Here we give the band gap and mean nearest-neighbour distance for 11 crystals that contain silicon. These are calculated values, obtained with r2SCAN+D3(BJ) in VASP. Mean atomic masses were not computed in this study but derived from the formulas.

| crystal | structure | band gap (eV) | mean nearest-neighbour distance (Å) | mean atomic mass (u) |
|---|---|---|---|---|
| SiC2N4 | Pn-3m | 4.8 | 1.27 | 15.4 |
| SiSeS | Ima2 | 2.6 | 2.18 | 46.4 |
| SiSe2 | C222_1 | 2.3 | 2.28 | 62.0 |
| SiGe3C4 | P-43m | 2.0 | 1.92 | 36.8 |
| Si2Te3S | P1 | 1.0 | 2.33 | 78.5 |
| SiP | R3m | 0.5 | 2.25 | 29.5 |
| Mg4SiGe | P4/mmm | 0.3 | 2.73 | 33.0 |
| SiTe2 | CdI2 type | 0.0 | 2.71 | 94.4 |
| SiC | WC type | 0.0 | 2.07 | 20.0 |
| Si4GeSn3 | P3m1 | 0.0 | 2.50 | 67.6 |
| Si5C3 | P-43m | 0.0 | 1.98 | 22.1 |

The largest mean nearest-neighbour distance in the table, 2.73 Å, is found for Mg4SiGe. At the other end, SiC2N4 has the smallest mean nearest-neighbour distance, 1.27 Å. Sorting the table by mean atomic mass shows the mean nearest-neighbour distance mostly increasing along with it.

Compare SiSe2 and Mg4SiGe. The mean atomic mass of SiSe2 (62.0 u) is higher than that of Mg4SiGe (33.0 u), but the mean nearest-neighbour distance of SiSe2 (2.28 Å) is smaller than that of Mg4SiGe (2.73 Å). The tendency fails for SiGe3C4 and SiP as well. Although SiGe3C4 is the one with the higher mean atomic mass, at 36.8 u versus 29.5 u, its mean nearest-neighbour distance of 1.92 Å is smaller than the 2.25 Å of SiP.